For 10 crystals of space group P-6m2, the density and volume per atom have been calculated with r2SCAN+D3(BJ), using GPAW 26.7.0. The results are collected in the table below. The mean atomic mass is given by the composition and is therefore independent of the calculations reported here.

```
crystal    density (g/cm³)  mean atomic mass (u)  volume per atom (Å³)
Al4PN3                2.08                  22.6                18.054
GaBPN                 3.39                  31.4                15.384
HfMoS4                5.60                  67.1                19.887
YTaP2Cl2              5.41                  67.1                20.610
NbReSe2S2             7.00                  83.5                19.804
NbTeS                 6.16                  84.2                22.686
ReWSe2S2              8.45                  98.7                19.382
AlInTe2               4.93                  99.3                33.404
TaPI                  8.05                 112.9                23.306
TaSbI                 9.01                 143.2                26.389
```

In general, the larger the volume per atom, the higher the mean atomic mass, with some exceptions. This does not hold for YTaP2Cl2 and ReWSe2S2. The volume per atom is 20.610 Å³ for YTaP2Cl2 and 19.382 Å³ for ReWSe2S2, while the mean atomic mass is 67.1 u and 98.7 u, so the mean atomic mass of YTaP2Cl2 is lower. Of the crystals in the table, AlInTe2 has the largest volume per atom, at 33.404 Å³, and GaBPN the smallest, at 15.384 Å³.